All entries are calculated values: the elastic constant C44, Poisson's ratio, net spin moment per atom and Young's modulus of 6 crystals of space group I4mm, computed with PBEsol using VASP 6.6.1.

\begin{tabular}{lrrrr}
\hline
crystal & C44 (GPa) & Poisson's ratio & net moment per atom (μB) & Young's modulus (GPa) \\
\hline
MnFeCo & 137.53 & 0.246 & 1.97 & 233.68 \\
CoNiPd & 131.53 & 0.304 & 0.92 & 256.04 \\
CoNiPt & 146.80 & 0.298 & 0.92 & 297.66 \\
CoNiCu & 131.09 & 0.303 & 0.72 & 242.35 \\
AlCoRu & 162.25 & 0.289 & 0.68 & 271.21 \\
TiAlRu & 96.45 & 0.302 & 0.21 & 207.55 \\
\hline
\end{tabular}

No crystal in the table exceeds the elastic constant C44 of AlCoRu (162.25 GPa), and none falls below that of TiAlRu (96.45 GPa). A higher Young's modulus is, for most entries, accompanied by a higher elastic constant C44. The trend does not hold for CoNiPd and MnFeCo. Although the Young's modulus of CoNiPd, 256.04 GPa, is higher than that of MnFeCo, 233.68 GPa, the elastic constant C44 of CoNiPd (131.53 GPa) is lower than that of MnFeCo (137.53 GPa).